Calculated formation energy, maximum atomic spin moment and volume per atom of crystals that contain magnesium

Using VASP, we computed the formation energy, maximum atomic spin moment and volume per atom of 8 crystals that contain magnesium at the PBE+U level. The results are listed in the table.

```
crystal	structure	formation energy (eV/atom)	max. spin moment of an atom (μB)	volume per atom (Å³)
Mg2VCr2O8	Cmce	-2.376	2.0	11.21
Mg3CoGe2O8	P2_1/c	-2.477	2.7	11.30
Mg3Mn9O16	C2	-2.274	4.5	11.45
Mg2Ta2Mn2O9	P-3c1	-2.978	4.6	11.64
MgFe2F8	I422	-2.757	4.4	11.74
MgNiAg2F7	Imma	-2.295	1.8	13.06
MgMn7O8	Cm	-2.095	4.5	13.71
KMgMnF6	Imma	-3.227	3.8	15.53
```

The maximum atomic spin moment and the volume per atom vary largely independently of one another in the present data.